# Table of mean nearest-neighbour distance, effective electron mass and formation energy for crystals that contain oxygen

This table covers 9 crystals that contain oxygen. It gives their mean nearest-neighbour distance, effective electron mass and formation energy, calculated with PBE. The program was Quantum ESPRESSO 7.5.

```
crystal    structure  mean nearest-neighbour distance (Å)  electron mass (mₑ)  formation energy (eV/atom)
CsClO4         F-43m                                1.796                0.57                       -0.65
LiPbIO          C2/m                                2.178                0.50                       -1.25
NaLi7O4        P-43m                                2.039                0.62                       -1.70
VBi2PO8          I-4                                1.783                2.23                       -1.91
Li2SbOF5        P3_1                                1.940                0.86                       -2.40
YAl2InO6         R32                                1.963                0.34                       -2.69
BaTiAlBO6         R3                                1.721                2.07                       -2.84
ZrHf2SnO8         Pm                                2.049                0.46                       -2.91
BaSrHf2O6     P4/mmm                                2.261                0.49                       -3.36
```

BaSrHf2O6 has the largest mean nearest-neighbour distance in the table, 2.261 Å. BaTiAlBO6 has the smallest mean nearest-neighbour distance, 1.721 Å. There is a negative tendency. Where the mean nearest-neighbour distance is larger, the effective electron mass is mostly smaller. An exception: LiPbIO has a larger mean nearest-neighbour distance than YAl2InO6 (2.178 Å against 1.963 Å). Its effective electron mass is larger all the same (0.50 mₑ against 0.34 mₑ). A close mean nearest-neighbour distance does not imply a close effective electron mass. For CsClO4 the values are 1.796 Å and 0.57 mₑ. For VBi2PO8 they are 1.783 Å and 2.23 mₑ.